## Survey of density, formation energy and volume per atom across crystals that contain aluminium

For 13 crystals that contain aluminium, the density, formation energy and volume per atom were calculated with LDA using CP2K, and the results are collected in the table below. The column for mean atomic mass follows from each formula alone and is independent of the calculations.

| crystal | structure | density (g/cm³) | formation energy (eV/atom) | mean atomic mass (u) | volume per atom (Å³) |
|---|---|---|---|---|---|
| ScAlGaInAs4 | Pm | 4.667 | -0.423 | 69.52 | 24.738 |
| Al4Sb3P | Pmm2 | 4.021 | -0.270 | 63.02 | 26.029 |
| GaAlAs2 | Pm | 4.598 | -0.404 | 61.64 | 22.262 |
| GaAlAs2 | P-4m2 | 4.596 | -0.412 | 61.64 | 22.271 |
| AlGaInN3 | P2_1 | 5.845 | -0.923 | 42.26 | 12.005 |
| AlInO3 | Cm | 5.851 | -2.431 | 37.96 | 10.773 |
| Al2GaCu3O6 | C2/m | 5.685 | -2.067 | 34.19 | 9.988 |
| Al8P7N | R3m | 2.478 | -0.641 | 27.92 | 18.704 |
| Sc3AlN4 | R-3m | 4.441 | -2.173 | 27.23 | 10.182 |
| Al3P2N | I-4m2 | 2.702 | -0.779 | 26.15 | 16.071 |
| TiAlN2 | P4/mmm | 4.907 | -1.801 | 25.72 | 8.701 |
| AlGaB2N4 | P3m1 | 4.413 | -1.068 | 21.79 | 8.201 |
| Ti2AlB6 | R-3m | 4.252 | -0.774 | 20.84 | 8.139 |

- In terms of formation energy, Al4Sb3P (-0.270 eV/atom) and AlInO3 (-2.431 eV/atom) mark the two ends of the range.
- The formation energy and the volume per atom broadly rise together: entries whose formation energy is higher mostly have a volume per atom that is larger too.
- Ti2AlB6 and AlInO3 illustrate an exception: the formation energy of Ti2AlB6 (-0.774 eV/atom) is higher than that of AlInO3 (-2.431 eV/atom), but the volume per atom of Ti2AlB6 (8.139 Å³) is smaller than that of AlInO3 (10.773 Å³).
- AlGaB2N4 and Sc3AlN4 also run against the tendency, in that the higher formation energy belongs to AlGaB2N4 (-1.068 eV/atom, against -2.173 eV/atom for Sc3AlN4), while the volume per atom of AlGaB2N4, 8.201 Å³, is smaller than the 10.182 Å³ found for Sc3AlN4.